The values of degree of spin polarisation near the Fermi level and mean nearest-neighbour distance in this table are calculated, not measured. They come from PBE+D3(BJ) runs in the unnamed plane-wave code for 9 crystals that contain sulfur. The column of mean atomic mass comes from the formula, not from the calculations.

| crystal | degree of spin polarisation (%) | mean atomic mass (u) | mean nearest-neighbour distance (Å) |
|---|---|---|---|
| TaReSe3S (P3m1) | 12 | 106.02 | 2.510 |
| ReWSeS3 (P3m1) | 16 | 90.87 | 2.420 |
| VPtSe2S2 (C2/m) | 64 | 78.01 | 2.418 |
| V2Se3S (P3m1) | 35 | 61.81 | 2.429 |
| HfVS4 (C2/m) | 84 | 59.61 | 2.413 |
| NbVSnS6 (Cm) | 17 | 50.55 | 2.423 |
| VSnS4 (C2/m) | 58 | 49.65 | 2.408 |
| TiVSnS6 (Cm) | 37 | 45.54 | 2.399 |
| ZrVS4 (P2/m) | 80 | 45.07 | 2.414 |

Where the degree of spin polarisation near the Fermi level is higher, the mean nearest-neighbour distance is mostly smaller. Compare ZrVS4 with TiVSnS6. The degree of spin polarisation near the Fermi level of ZrVS4 is higher, at 80 % versus 37 %. Its mean nearest-neighbour distance, at 2.414 Å versus 2.399 Å, is larger all the same.